Computed effective hole mass and formation energy of crystals of three elements

This table records the calculated effective hole mass and formation energy for 10 crystals of three elements. All calculations were done with PBEsol+D3 in SIESTA 5.4.2.

```
crystal	structure	hole mass (mₑ)	formation energy (eV/atom)
BaSrO4	Cmmm	2.6	-2.164
AlAuS2	I-42d	0.6	-0.681
Al2TeSe	R3m	0.3	-0.466
ZnGeBr6	R3	1.1	-0.892
SiSnC2	R3m	0.4	0.442
Mg4TeS3	P3m1	0.5	-1.328
Al4AsP3	P-43m	0.3	-0.530
Ca2AsBr	R-3m	0.5	-1.830
Ga2SeS	R3m	0.3	-0.672
SrCaO4	I422	1.1	-2.121
```

On the whole, the effective hole mass was smaller where the formation energy was higher, although the tendency was not strict. Comparing ZnGeBr6 with Ca2AsBr went against the tendency: the formation energy of ZnGeBr6 was higher (-0.892 eV/atom against -1.830 eV/atom), yet its effective hole mass was larger (1.1 mₑ against 0.5 mₑ).